**On the gap between filled and empty levels and maximum atomic spin moment of point defects in crystals that contain oxygen**

Below are the gap between filled and empty levels and maximum atomic spin moment of 8 point defects in crystals that contain oxygen. All values were calculated with HSE06 in VASP.

```
crystal  crystal structure                      defect  gap between filled and empty levels (eV)  max. spin moment of an atom (μB)
YGaO3               P6_3cm  Pb-doped, cell of 30 atoms                                     0.876                             0.248
TiO2              I4_1/amd  Bi-doped, cell of 30 atoms                                     0.924                             0.224
In2O3                 R-3c                      25% Au                                     1.585                             0.909
Mg2V2O7               C2/m   P-doped, cell of 33 atoms                                     1.605                             0.355
HfO2              P4_2/nmc                      25% Fe                                     1.748                             3.531
SrAl4O7               C2/c   P-doped, cell of 24 atoms                                     1.904                             0.331
SnO2                  Pbcn                    12.5% Mn                                     3.389                             2.992
ZrO2              P4_2/nmc  Mo-doped, cell of 24 atoms                                     3.475                             1.704
```

Where the gap between filled and empty levels was larger, the maximum atomic spin moment was usually larger too. One exception was P-doped SrAl4O7: its gap between filled and empty levels was larger than that of In2O3 with 25% Au (1.904 eV against 1.585 eV), yet its maximum atomic spin moment was smaller (0.331 μB against 0.909 μB). Of all entries, the gap between filled and empty levels was largest for Mo-doped ZrO2 (3.475 eV) and smallest for Pb-doped YGaO3 (0.876 eV).